**Values of formation energy, density of states near the Fermi level and mean nearest-neighbour distance for crystals that contain molybdenum**

Calculated formation energy, density of states near the Fermi level and mean nearest-neighbour distance are given here for 10 crystals that contain molybdenum. The method is PBEsol, and the program is GPAW.

| crystal | formation energy (eV/atom) | DOS within 0.2 eV of the Fermi level (states/eV per atom) | mean nearest-neighbour distance (Å) |
|---|---|---|---|
| LiMoC2 (R-3m) | 0.599 | 0.37 | 2.137 |
| MoCS (Cmc2_1) | 0.203 | 0.20 | 1.880 |
| TiNbMo2 (P2/m) | -0.078 | 1.14 | 2.701 |
| Ni4Mo (I4/m) | -0.107 | 1.03 | 2.502 |
| VMoH (Cm) | -0.141 | 0.40 | 1.780 |
| PtMo2 (R32) | -0.141 | 0.85 | 2.748 |
| Mo2SiC (R-3m) | -0.159 | 0.76 | 2.245 |
| HfTi2MoSi4 (Pm) | -0.692 | 0.55 | 2.484 |
| TaNbMoP3 (P-6) | -0.955 | 0.42 | 2.482 |
| WMoO4 (Cmmm) | -1.980 | 0.29 | 1.961 |

The density of states near the Fermi level and the mean nearest-neighbour distance tend to rise together in this table. Compare VMoH with WMoO4. The density of states near the Fermi level of VMoH is higher: 0.40 states/eV per atom against 0.29 states/eV per atom. The mean nearest-neighbour distance of VMoH is smaller: 1.780 Å against 1.961 Å. The mean nearest-neighbour distance ranges from 1.780 Å for VMoH to 2.748 Å for PtMo2.